## Computed elastic constant C13, elastic constant C11 and elastic constant C12 of selected crystals of space group P3m1

For each of 14 crystals of space group P3m1, the table lists the elastic constant C13, elastic constant C11 and elastic constant C12. These are computed values, obtained with PET-OMat-S as implemented in UPET 0.3.1.

```
crystal     C13 (GPa)  C11 (GPa)  C12 (GPa)
MgZnGa2Ge2         38       65.5      75.32
Co5CuPt2          105      337.9     140.50
AlGaIn4N6          79      222.9      89.67
Al6AsP5            37      144.6      54.77
VSi5C6             76      432.1     108.24
Ta3MoN2           205      355.0     164.45
CuBiTe2            32       40.9      24.33
MnFeCo9Pt          67      286.4      92.18
CuAuPd2           109      209.9     133.77
MgHgS2             36       78.4      45.08
Si6Ge5Sn           31      133.5      36.10
HgSnN2             62      138.5      81.19
GaAlN2             81      351.6     110.61
Ta2NbCN2          170      553.4     162.45
```

There is a tendency for the elastic constant C13 to be higher when the elastic constant C12 is higher. Compare Co5CuPt2 with CuAuPd2. The elastic constant C12 of Co5CuPt2 is higher (140.50 GPa against 133.77 GPa), while its elastic constant C13 is lower (105 GPa against 109 GPa), contrary to the tendency. No crystal in the table exceeds the elastic constant C12 of Ta3MoN2, which is 164.45 GPa, and none falls below that of CuBiTe2, which is 24.33 GPa. The 5 crystals that contain nitrogen have a mean elastic constant C12 of 121.67 GPa. For the others, the mean is 78.92 GPa.